Computed formation energy and volume per atom for crystals that contain arsenic

Table 1 lists the formation energy and volume per atom of 10 crystals that contain arsenic. I calculated all values with PET-OMAD-S in UPET. Calculations of this kind do not show whether all of these crystals can be made, and some of them exist only on paper.

```
crystal      structure  formation energy (eV/atom)  volume per atom (Å³)
B3As2N            P3m1                        0.13                  11.1
ZnGeAs2            R3m                       −0.08                  22.6
Al3GaSb3As         R3m                       −0.17                  27.4
Al3InSb2As2      P-4m2                       −0.20                  27.3
Al2In2As3N        Amm2                       −0.25                  21.7
Al2Ga2As3N          Pm                       −0.33                  19.3
Al4SbAs2P           Pm                       −0.36                  23.6
Ga4AsP3           Amm2                       −0.37                  20.7
Al2Ga2As3P          Pm                       −0.39                  22.1
TaAsP             Pmmn                       −0.46                  15.3
```

I see no systematic connection between the formation energy and the volume per atom in these data. The 4 crystals that contain phosphorus have a mean formation energy of −0.40 eV/atom, compared with −0.15 eV/atom for the remaining ones. Of the crystals in the table, B3As2N has the highest formation energy, 0.13 eV/atom, and TaAsP has the lowest, −0.46 eV/atom.